The table below lists the ionisation energy, band gap and electron affinity of 8 films that contain oxygen, all calculated with HISS in the unnamed code. The atomic positions and cell shapes come from an earlier relaxation with r2SCAN.

```
crystal	crystal structure	film	ionisation energy (eV)	band gap (eV)	electron affinity (eV)
NiAsO4(110)	I4_1md	13.2 Å	9.33	2.006	7.323
AuO(110)	P2_1/c	7.8 Å	7.44	0.983	6.453
Cu2O(311)	Pn-3m	3.8 Å	5.82	1.903	3.920
Mg4NiO5(100)	C2/m	17.1 Å	4.46	0.992	3.466
BiVO4(101)	I4_1/a	14.0 Å	7.25	4.125	3.128
Ba3IrO6(010)	C2/m	6.0 Å	5.13	2.806	2.328
SiO2(101)	P4_12_12	12.3 Å	10.35	8.518	1.827
Sr2FeO3(010)	Immm	7.6 Å	3.93	2.743	1.184
```

The electron affinity generally moves against the band gap. Crystals with a larger band gap mostly show a smaller electron affinity, even if not all of them do. Compare NiAsO4(110) with Mg4NiO5(100). NiAsO4(110) has a larger band gap, 2.006 eV against 0.992 eV, and still its electron affinity, at 7.323 eV, is larger than that of Mg4NiO5(100), at 3.466 eV. Likewise, BiVO4(101) has a larger band gap than Sr2FeO3(010) (4.125 eV and 2.743 eV respectively), yet its electron affinity is larger: 3.128 eV, compared with 1.184 eV for Sr2FeO3(010).